Here are 7 crystals of the CsCl type with their density and volume per atom. The values were calculated with r2SCAN, using VASP 6.6.1. The mean atomic mass is not a result of the calculations. It follows directly from the formula.

\begin{tabular}{lrrr}
\hline
crystal & mean atomic mass (u) & density (g/cm³) & volume per atom (Å³) \\
\hline
AlRh & 64.95 & 8.17 & 13.2 \\
LuHg & 187.78 & 13.09 & 23.8 \\
AlCo & 42.96 & 6.35 & 11.2 \\
HoBi & 186.95 & 10.23 & 30.3 \\
AlIr & 109.60 & 13.56 & 13.4 \\
NiCl & 47.07 & 5.50 & 14.2 \\
WS & 107.95 & 12.74 & 14.1 \\
\hline
\end{tabular}

Of the crystals in the table, HoBi has the largest volume per atom (30.3 Å³) and AlCo the smallest volume per atom (11.2 Å³). The volume per atom and the mean atomic mass mostly move together in this table, with a larger volume per atom usually meaning a higher mean atomic mass. Compare NiCl with AlIr: the volume per atom is 14.2 Å³ for NiCl and 13.4 Å³ for AlIr, so NiCl has the larger volume per atom. Even so, its mean atomic mass of 47.07 u is lower than the 109.60 u of AlIr. Take AlCo 11.2 Å³, AlRh 13.2 Å³, AlIr 13.4 Å³. Only one element is replaced each time, by the next one down the same group, and the volume per atom goes up at each step. A similar volume per atom does not guarantee a similar mean atomic mass. NiCl and WS sit at 14.2 Å³ and 14.1 Å³, yet their mean atomic mass values are 47.07 u and 107.95 u. Averaged over the 3 crystals that contain aluminium, the volume per atom is 12.6 Å³. For the remaining crystals the mean is 20.6 Å³.